Computed mean nearest-neighbour distance, minimum optical phonon frequency, effective hole mass and refractive index across crystals of space group C2/m

The following table gathers 11 crystals of space group C2/m, together with their mean nearest-neighbour distance, minimum optical phonon frequency, effective hole mass and refractive index as calculated at the r2SCAN level in the unnamed plane-wave code.

```json
[
  {"crystal": "Al2O3", "mean nearest-neighbour distance (Å)": 1.79, "min. optical phonon at Γ (cm⁻¹)": 200.4, "hole mass (mₑ)": 4.050, "long-wavelength refractive index": 1.72},
  {"crystal": "MgAs2O6", "mean nearest-neighbour distance (Å)": 1.72, "min. optical phonon at Γ (cm⁻¹)": 87.3, "hole mass (mₑ)": 2.853, "long-wavelength refractive index": 1.78},
  {"crystal": "Lu2Si2O7", "mean nearest-neighbour distance (Å)": 1.73, "min. optical phonon at Γ (cm⁻¹)": 90.8, "hole mass (mₑ)": 2.745, "long-wavelength refractive index": 1.76},
  {"crystal": "HfGeO4", "mean nearest-neighbour distance (Å)": 1.83, "min. optical phonon at Γ (cm⁻¹)": 79.6, "hole mass (mₑ)": 2.322, "long-wavelength refractive index": 1.92},
  {"crystal": "Ca2LaTaO6", "mean nearest-neighbour distance (Å)": 2.10, "min. optical phonon at Γ (cm⁻¹)": -37.3, "hole mass (mₑ)": 2.275, "long-wavelength refractive index": 2.03},
  {"crystal": "Si3CO8", "mean nearest-neighbour distance (Å)": 1.65, "min. optical phonon at Γ (cm⁻¹)": -460.4, "hole mass (mₑ)": 1.520, "long-wavelength refractive index": 1.99},
  {"crystal": "ThTi2O6", "mean nearest-neighbour distance (Å)": 1.94, "min. optical phonon at Γ (cm⁻¹)": 113.5, "hole mass (mₑ)": 1.281, "long-wavelength refractive index": 2.25},
  {"crystal": "Y2Si2S7", "mean nearest-neighbour distance (Å)": 2.22, "min. optical phonon at Γ (cm⁻¹)": -154.1, "hole mass (mₑ)": 0.973, "long-wavelength refractive index": 2.33},
  {"crystal": "ZrIn2F6", "mean nearest-neighbour distance (Å)": 2.12, "min. optical phonon at Γ (cm⁻¹)": 26.4, "hole mass (mₑ)": 0.951, "long-wavelength refractive index": 1.79},
  {"crystal": "Sc4AlInN6", "mean nearest-neighbour distance (Å)": 2.18, "min. optical phonon at Γ (cm⁻¹)": 135.3, "hole mass (mₑ)": 0.519, "long-wavelength refractive index": 2.85},
  {"crystal": "Sc4In3N7", "mean nearest-neighbour distance (Å)": 2.24, "min. optical phonon at Γ (cm⁻¹)": 138.7, "hole mass (mₑ)": 0.498, "long-wavelength refractive index": 2.90}
]
```

- Crystals with a higher refractive index tend to have a smaller effective hole mass.
- Contrary to this tendency, Ca2LaTaO6 has a higher refractive index than ZrIn2F6 (2.03 against 1.79), while its effective hole mass is larger (2.275 mₑ against 0.951 mₑ).
- If we split the table into the 7 crystals that contain oxygen and the remaining ones, the mean effective hole mass is 2.435 mₑ for the first group and 0.735 mₑ for the second.

Where the table gives a negative phonon frequency, the frequency is in fact imaginary, and we take this as a sign that the structure is not stable as it stands.